Calculated maximum zone-centre phonon frequency without LO shift, volume per atom and density for 8 crystals that contain iodine are given in the table. The calculations used PET-MAD-S 1.6 as implemented in UPET. The mean atomic mass is not a result of the calculations. It follows directly from the formula.

| crystal | structure | max. phonon at Γ, no LO shift (cm⁻¹) | volume per atom (Å³) | mean atomic mass (u) | density (g/cm³) |
|---|---|---|---|---|---|
| Na6I3N | Fm-3m | 437.85 | 30.349 | 53 | 2.9 |
| KNa2SbI6 | P4/m | 241.99 | 45.244 | 97 | 3.6 |
| CaCdAsI | Pmm2 | 247.41 | 38.239 | 89 | 3.8 |
| Ca3AsI3 | Pm-3m | 179.60 | 34.459 | 82 | 4.0 |
| Cs2SnI6 | Fm-3m | 157.97 | 44.926 | 127 | 4.7 |
| NaAsIN | R3m | 385.06 | 19.755 | 60 | 5.0 |
| PbBIF4 | F-43m | 1006.58 | 17.192 | 60 | 5.8 |
| Tl6I3N | Fm-3m | 119.57 | 41.603 | 162 | 6.5 |

The highest maximum zone-centre phonon frequency without LO shift in the table belongs to PbBIF4 (1006.58 cm⁻¹), and the lowest to Tl6I3N (119.57 cm⁻¹). There is a general tendency for the maximum zone-centre phonon frequency without LO shift to be lower in crystals whose mean atomic mass is higher, with some departures. One departure from the trend: KNa2SbI6 has a higher mean atomic mass than Ca3AsI3 (97 u versus 82 u), while its maximum zone-centre phonon frequency without LO shift is higher (241.99 cm⁻¹ versus 179.60 cm⁻¹).